Computed volume per atom, shear modulus and bulk modulus for crystals of two elements

The table lists the volume per atom, shear modulus and bulk modulus of 11 crystals of two elements, calculated with LDA in the unnamed plane-wave code.

```json
[
  {"crystal": "HfN", "structure": "rock salt", "volume per atom (Å³)": 11.1, "shear modulus (GPa)": 178.9, "bulk modulus (GPa)": 303.2},
  {"crystal": "MgO", "structure": "wurtzite", "volume per atom (Å³)": 11.4, "shear modulus (GPa)": 33.1, "bulk modulus (GPa)": 102.6},
  {"crystal": "PdAs2", "structure": "C2/c", "volume per atom (Å³)": 18.8, "shear modulus (GPa)": 46.4, "bulk modulus (GPa)": 97.2},
  {"crystal": "LiPt7", "structure": "Fm-3m", "volume per atom (Å³)": 14.3, "shear modulus (GPa)": 100.8, "bulk modulus (GPa)": 272.2},
  {"crystal": "ThRh3", "structure": "Cu3Au type", "volume per atom (Å³)": 16.5, "shear modulus (GPa)": 91.8, "bulk modulus (GPa)": 209.0},
  {"crystal": "GeTe", "structure": "rock salt", "volume per atom (Å³)": 25.2, "shear modulus (GPa)": 49.0, "bulk modulus (GPa)": 59.6},
  {"crystal": "TlAg", "structure": "P4/mmm", "volume per atom (Å³)": 20.7, "shear modulus (GPa)": 4.2, "bulk modulus (GPa)": 70.3},
  {"crystal": "TaN", "structure": "WC type", "volume per atom (Å³)": 10.4, "shear modulus (GPa)": 266.3, "bulk modulus (GPa)": 382.2},
  {"crystal": "AlAs", "structure": "wurtzite", "volume per atom (Å³)": 22.3, "shear modulus (GPa)": 39.8, "bulk modulus (GPa)": 75.5},
  {"crystal": "WN", "structure": "NiAs type", "volume per atom (Å³)": 9.8, "shear modulus (GPa)": 268.5, "bulk modulus (GPa)": 432.0},
  {"crystal": "Al3Fe5", "structure": "Cmmm", "volume per atom (Å³)": 10.8, "shear modulus (GPa)": 132.1, "bulk modulus (GPa)": 227.5}
]
```

Across the table, a higher shear modulus and a higher bulk modulus generally occur together. Exceptions exist. One is GeTe, whose shear modulus of 49.0 GPa is higher than the 33.1 GPa of MgO, while its bulk modulus of 59.6 GPa is lower than the 102.6 GPa of MgO.

Values of shear modulus range from 4.2 GPa for TlAg to 268.5 GPa for WN. The mean shear modulus is 237.9 GPa among the 3 crystals that contain nitrogen and 62.1 GPa among the rest. Volumes from LDA tend to be slightly below measured values, which makes the densities slightly too high.